Calculated volume per atom, bulk modulus, elastic constant C44 and maximum zone-centre phonon frequency without LO shift of crystals that contain carbon

For 16 crystals that contain carbon, the volume per atom, bulk modulus, elastic constant C44 and maximum zone-centre phonon frequency without LO shift were calculated with PBEsol using GPAW, and the results are collected in the following table.

```
crystal    structure  volume per atom (Å³)  bulk modulus (GPa)  C44 (GPa)  max. phonon at Γ, no LO shift (cm⁻¹)
Si5C3          P-43m                 12.53                 165     135.41                                667.31
Y3TlC          Pm-3m                 22.88                  85      64.23                                323.79
HfC      zinc blende                 15.69                 166      54.09                                561.38
Al2TeC           R3m                 18.97                  67      18.96                                692.61
InFe3C         Pm-3m                 11.19                 225      87.22                                607.59
ZrVC2         P4/mmm                 10.83                 258     162.84                                730.06
Ga2CS            R3m                 16.26                  97      35.75                                638.33
Si3GeC2         P3m1                 12.98                 131      21.65                                878.27
Si3SnC4         P3m1                 11.69                 193     119.27                                892.81
Ti3VC4        I4/mmm                  9.62                 283     182.98                                685.07
TiSnC2         P-4m2                 14.41                 151      58.42                                655.81
TaMoC2           P-6                 11.31                 296     121.44                                778.89
Sc3TlC         Pm-3m                 18.18                 107      84.06                                463.50
Ga3InC3        P-6m2                 14.33                 130       6.86                                671.72
Sc3AlC         Pm-3m                 17.84                 107      83.25                                464.00
TiCO4          F-43m                 16.30                 140      46.53                               1158.34
```

Sorting the crystals by elastic constant C44 reveals a general tendency for the bulk modulus to be higher where the elastic constant C44 is higher. The trend does not hold for every pair. For Y3TlC the elastic constant C44 is 64.23 GPa, higher than the 21.65 GPa of Si3GeC2, but the bulk modulus of Y3TlC is 85 GPa, which is lower than the 131 GPa found for Si3GeC2. Likewise, Sc3TlC does not follow the tendency when set beside HfC. Its elastic constant C44 of 84.06 GPa is higher than the 54.09 GPa of HfC, while its bulk modulus, at 107 GPa, is lower than the 166 GPa of HfC. The elastic constant C44 ranges from 6.86 GPa for Ga3InC3 to 182.98 GPa for Ti3VC4.